**Crystals of space group C2/m that contain nitrogen: minimum direct gap and formation energy**

This table covers 6 crystals of space group C2/m that contain nitrogen. Their minimum direct gap and formation energy were calculated in the unnamed code at the HSE06 level. Some of these crystals exist only on paper, and calculations like these cannot tell which ones can be made.

| crystal | minimum direct gap (eV) | formation energy (eV/atom) |
|---|---|---|
| Sc2Ga2InN5 | 3.3 | -0.76 |
| Y2C3N6 | 3.8 | -0.85 |
| Sc2Al2InN5 | 3.2 | -1.19 |
| Y2Sc2InN5 | 2.2 | -1.47 |
| Y3Sc2InN6 | 1.7 | -1.51 |
| Y3Sc2AlN6 | 1.3 | -1.67 |

In this set, the formation energy is highest for Sc2Ga2InN5 (-0.76 eV/atom) and lowest for Y3Sc2AlN6 (-1.67 eV/atom). Looking across the table, minimum direct gap and formation energy mostly move together, a larger minimum direct gap usually meaning a higher formation energy. Despite a minimum direct gap of 3.8 eV, larger than the 3.3 eV of Sc2Ga2InN5, Y2C3N6 has a formation energy of -0.85 eV/atom, which is lower than the -0.76 eV/atom of Sc2Ga2InN5.